Listed here are 9 point defects in crystals that contain oxygen together with their maximum atomic spin moment and gap between filled and empty levels, each obtained from an r2SCAN0 calculation in the unnamed plane-wave code. Before these calculations, each structure was relaxed with PBE.

| crystal | crystal structure | defect | max. spin moment of an atom (μB) | gap between filled and empty levels (eV) |
|---|---|---|---|---|
| Al2O3 | Pbcn | Al vacancy, cell of 39 atoms | 0.7 | 1.03 |
| Sc2ZnGeO6 | R3 | 16.7% F | 0.2 | 1.39 |
| Ti2N2O | Cmc2_1 | N vacancy, cell of 29 atoms | 0.2 | 1.73 |
| LiCrO2 | C2/m | F-doped, cell of 32 atoms | 2.7 | 1.82 |
| AlFe2BiO6 | R3 | Li interstitial, cell of 41 atoms | 4.0 | 1.98 |
| CaCrO4 | I4_1/amd | Cr-on-Ca antisite, cell of 36 atoms | 2.8 | 2.11 |
| TiSiO4 | P2 | Sb-doped, cell of 36 atoms | 0.2 | 3.01 |
| SiO2 | C2 | Sb-doped, cell of 24 atoms | 0.2 | 3.17 |
| Li2PdO2 | Immm | 10% N | 0.6 | 3.36 |

Across these crystals, knowing the gap between filled and empty levels says little about the maximum atomic spin moment.